The table below lists the mean nearest-neighbour distance and ionisation energy of 10 films with (100) faces, all calculated with PBE in CP2K.

\begin{tabular}{lrrrr}
\hline
crystal & crystal structure & film & mean nearest-neighbour distance (Å) & ionisation energy (eV) \\
\hline
SrBrF(100) & P4/nmm & 10.4 Å & 2.7105 & 5.937 \\
CoSbS(100) & Pmn2\_1 & 3.6 Å & 2.2741 & 4.720 \\
Al2GaP2N(100) & I-4m2 & 5.5 Å & 2.1172 & 4.869 \\
ZrO2(100) & – & 9 Å, Zr at the surface & 2.0669 & 5.125 \\
HfSnO4(100) & Cmmm & 6.7 Å & 2.0161 & 7.686 \\
LaTaO4(100) & I-4m2 & 6.0 Å & 2.0000 & 5.032 \\
HfO2(100) & P4\_2/nmc & 3.6 Å & 1.9733 & 6.351 \\
HfTiO4(100) & I-4m2 & 3.9 Å & 1.8995 & 7.303 \\
TiO2(100) & P4\_2/mnm & 7.0 Å & 1.8813 & 7.731 \\
SiGeO4(100) & P-42\_1m & 6.5 Å & 1.7779 & 8.591 \\
\hline
\end{tabular}

With 8.591 eV, SiGeO4(100) shows the highest ionisation energy in the table, while the lowest ionisation energy, 4.720 eV, belongs to CoSbS(100). Moving to entries with a larger mean nearest-neighbour distance, one usually finds that the ionisation energy is lower. An exception is SrBrF(100): its mean nearest-neighbour distance (2.7105 Å) is larger than that of Al2GaP2N(100) (2.1172 Å), yet its ionisation energy, 5.937 eV, is higher than that of Al2GaP2N(100) (4.869 eV). Another exception concerns HfSnO4(100) and HfO2(100): HfSnO4(100) has the larger mean nearest-neighbour distance of the two (2.0161 Å versus 1.9733 Å), yet its ionisation energy (7.686 eV) is higher than that of HfO2(100) (6.351 eV). Averaged over the 7 entries that contain oxygen, the ionisation energy is 6.831 eV, whereas the remaining crystals average 5.175 eV. Close agreement in mean nearest-neighbour distance between HfSnO4(100) (2.0161 Å) and LaTaO4(100) (2.0000 Å) is not matched by their ionisation energy, which is 7.686 eV and 5.032 eV.